This brief covers 6 crystals of space group P3m1 that contain arsenic. The volume per atom, band gap and effective hole mass in the table come from my r2SCAN calculations in VASP.

| crystal | volume per atom (Å³) | band gap (eV) | hole mass (mₑ) |
|---|---|---|---|
| AlGa4InAs6 | 23.7 | 0.538 | 0.18 |
| Ga2BSbAs2 | 21.3 | 0.990 | 0.15 |
| AlIn3AsP3 | 25.0 | 1.068 | 0.22 |
| Al2Ga4As3P3 | 21.5 | 1.242 | 0.26 |
| Cs3SbAsI9 | 45.5 | 1.629 | 1.13 |
| Al5GaAs6 | 22.9 | 1.721 | 0.25 |

As a rule, the band gap is larger where the effective hole mass is larger, with some exceptions. Compare AlGa4InAs6 with Ga2BSbAs2: AlGa4InAs6 has the larger effective hole mass (0.18 mₑ versus 0.15 mₑ), but a band gap (0.538 eV) that is smaller than that of Ga2BSbAs2 (0.990 eV). Of all entries, Al5GaAs6 shows the largest band gap, 1.721 eV. At the other end is AlGa4InAs6, with 0.538 eV.